### Current results on volume per atom, band gap and lattice parameter c for crystals of space group C2 that contain sulfur

This report covers 9 crystals of space group C2 that contain sulfur. For each of them I calculated the volume per atom, band gap and lattice parameter c with PBE+D3 in CP2K, and the table gives the values.

```
crystal     volume per atom (Å³)  band gap (eV)  c (Å)
Ag2P2Te5S                  28.28          0.000   7.44
Cd3SeS2                    23.35          0.406   9.72
Hg3TeS2                    26.79          0.478   9.76
Bi4S3O3                    21.22          0.498  11.02
Hg3SeS2                    24.83          0.768   9.63
Zn6Te2Se3S                 24.18          1.136   8.19
Zn6TeSe3S2                 22.59          1.308   8.00
Sb4S3O3                    22.52          1.336  11.14
P4S3O3                     19.33          2.033  10.00
```

The band gap ranges from 0.000 eV for Ag2P2Te5S to 2.033 eV for P4S3O3. As far as I can see, the volume per atom tends to run against the band gap: where the band gap is larger, the volume per atom is usually smaller. The trend fails for Hg3SeS2 and Cd3SeS2. Hg3SeS2 leads in band gap, 0.768 eV to 0.406 eV, and yet its volume per atom of 24.83 Å³ is larger than the 23.35 Å³ of Cd3SeS2. The mean band gap differs between the two groups, at 1.289 eV for the 3 crystals that contain oxygen and 0.683 eV for all others.

Whether all of these crystals can actually be made is not shown by calculations like these, and some of them exist only on paper.